# The work function and density of states near the Fermi level of films with (10-10) faces

Here we look at 10 films with (10-10) faces. For each one, the table gives the work function and density of states near the Fermi level, calculated with PBE using SIESTA. A different method, LDA, was used earlier to relax the crystal structures.

| crystal | crystal structure | film | work function (eV) | DOS within 0.2 eV of the Fermi level (states/eV per atom) |
|---|---|---|---|---|
| TaGeC2(10-10) | P6_3mc | 14.1 Å | 4.50 | 0.232 |
| CuSn(10-10) | NiAs type | 7.1 Å | 4.01 | 0.487 |
| TiMoN2(10-10) | P-3m1 | 9.7 Å | 3.85 | 0.439 |
| NbMnGe(10-10) | P-62m | 11.0 Å | 3.78 | 0.674 |
| NbSiC2(10-10) | P6_3mc | 13.7 Å | 3.39 | 0.395 |
| Ba2TiNbS6(10-10) | P-3m1 | 5.8 Å | 3.37 | 0.112 |
| TiO(10-10) | P-62m | 15.6 Å | 3.09 | 0.418 |
| Sc2VN3(10-10) | P-3m1 | 10.5 Å | 2.55 | 0.383 |
| RbC8(10-10) | P6/mmm | 17.1 Å | 2.54 | 0.399 |
| ZrTiN2(10-10) | R-3m | 3.6 Å | 2.13 | 0.660 |

The highest density of states near the Fermi level belongs to NbMnGe(10-10) (0.674 states/eV per atom), and the lowest to Ba2TiNbS6(10-10) (0.112 states/eV per atom). Knowing the work function of a crystal here does not tell you much about its density of states near the Fermi level. TiMoN2(10-10) and NbMnGe(10-10) have nearly the same work function (3.85 eV and 3.78 eV), but clearly different values of the density of states near the Fermi level: 0.439 states/eV per atom and 0.674 states/eV per atom.